Computed surface energy and mean nearest-neighbour distance across films with (110) faces that contain nitrogen

Set: 12 films with (110) faces that contain nitrogen. Quantities: surface energy and mean nearest-neighbour distance. Source: SevenNet-0 calculations in SevenNet 0.13.0.

```json
[
  {"crystal": "BN(110)", "crystal structure": "zinc blende", "film": "9.0 Å", "surface energy (J/m²)": 2.6, "mean nearest-neighbour distance (Å)": 1.519},
  {"crystal": "TiN(110)", "crystal structure": "rock salt", "film": "9.0 Å", "surface energy (J/m²)": 2.5, "mean nearest-neighbour distance (Å)": 2.053},
  {"crystal": "BeSiN2(110)", "crystal structure": "I-42d", "film": "7.2 Å", "surface energy (J/m²)": 2.2, "mean nearest-neighbour distance (Å)": 1.700},
  {"crystal": "ZrN(110)", "crystal structure": "rock salt", "film": "9.8 Å", "surface energy (J/m²)": 2.1, "mean nearest-neighbour distance (Å)": 2.210},
  {"crystal": "Nb2Cr2CN(110)", "crystal structure": "P4mm", "film": "4.3 Å", "surface energy (J/m²)": 1.8, "mean nearest-neighbour distance (Å)": 1.995},
  {"crystal": "Ti2CN(110)", "crystal structure": "P4/mmm", "film": "10.7 Å", "surface energy (J/m²)": 1.7, "mean nearest-neighbour distance (Å)": 2.091},
  {"crystal": "GaN(110)", "crystal structure": "zinc blende", "film": "6.3 Å", "surface energy (J/m²)": 1.6, "mean nearest-neighbour distance (Å)": 1.902},
  {"crystal": "ZrTiCN(110)", "crystal structure": "P4/mmm", "film": "9.0 Å", "surface energy (J/m²)": 1.2, "mean nearest-neighbour distance (Å)": 2.127},
  {"crystal": "HfTi2N2O(110)", "crystal structure": "I4mm", "film": "6.5 Å", "surface energy (J/m²)": 1.2, "mean nearest-neighbour distance (Å)": 2.079},
  {"crystal": "Sc4AlN5(110)", "crystal structure": "I4/mmm", "film": "8.8 Å", "surface energy (J/m²)": 0.9, "mean nearest-neighbour distance (Å)": 2.116},
  {"crystal": "GdYN2(110)", "crystal structure": "P4/mmm", "film": "9.8 Å", "surface energy (J/m²)": 0.8, "mean nearest-neighbour distance (Å)": 2.373},
  {"crystal": "ScInN2(110)", "crystal structure": "P4/mmm", "film": "9.1 Å", "surface energy (J/m²)": 0.8, "mean nearest-neighbour distance (Å)": 2.219}
]
```

- Top of the range in mean nearest-neighbour distance: GdYN2(110), 2.373 Å. Bottom: BN(110), 1.519 Å.
- In most cases, where the surface energy is higher, the mean nearest-neighbour distance is smaller.
- Not all pairs follow the trend. ZrN(110) has a higher surface energy than HfTi2N2O(110) (2.1 J/m² vs. 1.2 J/m²). Its mean nearest-neighbour distance is larger, though: 2.210 Å vs. 2.079 Å.